### Calculated bulk modulus, volume per atom and formation energy of crystals of space group R3m

Calculated with rev-vdW-DF2 in VASP 6.6.1, the bulk modulus, volume per atom and formation energy of 14 crystals of space group R3m are summarized in the following table. The mean atomic mass is not a calculated quantity but follows directly from the chemical formula.

```
crystal  bulk modulus (GPa)  volume per atom (Å³)  formation energy (eV/atom)  mean atomic mass (u)
WSe2                  49.98                20.658                      -0.549                 113.9
In2TeSe               23.85                32.992                      -0.369                 109.1
ReSeS                 48.49                18.714                      -0.246                  99.1
GaTe                  24.36                30.668                      -0.324                  98.7
InSe                  25.77                29.873                      -0.483                  96.9
GeSnTeS               38.20                26.321                      -0.313                  87.8
GaInSe2               27.13                27.229                      -0.500                  85.6
In2SeS                27.15                28.162                      -0.536                  85.2
WS2                   59.12                17.912                      -0.968                  82.7
ScSbSe3               37.34                25.420                      -0.982                  80.7
GeSe                  42.16                23.102                      -0.260                  75.8
Al2TeSe               26.75                28.187                      -0.526                  65.1
ZnSnS2                27.43                24.869                      -0.561                  62.1
BN                   140.06                 8.837                      -1.368                  12.4
```

With few exceptions, the bulk modulus is lower where the volume per atom is larger. For GeSnTeS and ZnSnS2, the trend does not hold: the volume per atom is 26.321 Å³ for GeSnTeS and 24.869 Å³ for ZnSnS2, whereas the bulk modulus is 38.20 GPa and 27.43 GPa, respectively, so the bulk modulus of GeSnTeS is higher.